We calculated the mean nearest-neighbour distance, density and formation energy of 11 crystals of space group I-4m2 with PBEsol, using Quantum ESPRESSO 7.5. The table collects the results. The mean atomic mass is read off the formula. It is not an output of the calculations.

```
crystal    mean nearest-neighbour distance (Å)  density (g/cm³)  formation energy (eV/atom)  mean atomic mass (u)
Zr2SiGeO8                                1.764             5.02                      -2.938                 34.26
AlGa2N3                                  1.921             5.21                      -0.893                 34.74
Al2InN3                                  1.947             4.88                      -0.946                 35.13
Ga3PN2                                   2.045             5.33                      -0.357                 44.69
GaB2P3                                   2.051             3.62                      -0.244                 30.71
YInMoSiS8                                2.255             3.43                      -0.667                 48.69
Ga2BSbAs2                                2.345             5.54                       0.085                 70.31
Zn2HgS3                                  2.360             5.61                      -0.593                 71.25
AlGa2As2P                                2.411             4.40                      -0.375                 57.87
TaAl2Ni                                  2.668             8.49                      -0.207                 73.40
GeBiSbTe4                                2.991             6.89                      -0.027                130.54
```

The formation energy ranges from -2.938 eV/atom for Zr2SiGeO8 up to 0.085 eV/atom for Ga2BSbAs2. Crystals with a higher formation energy mostly have a larger mean nearest-neighbour distance too. Compare GaB2P3 and Zn2HgS3. The formation energy of GaB2P3 is higher, -0.244 eV/atom against -0.593 eV/atom, but its mean nearest-neighbour distance is smaller: 2.051 Å against 2.360 Å. Whether all of these crystals can be made is not something these calculations show. Some are known only on paper.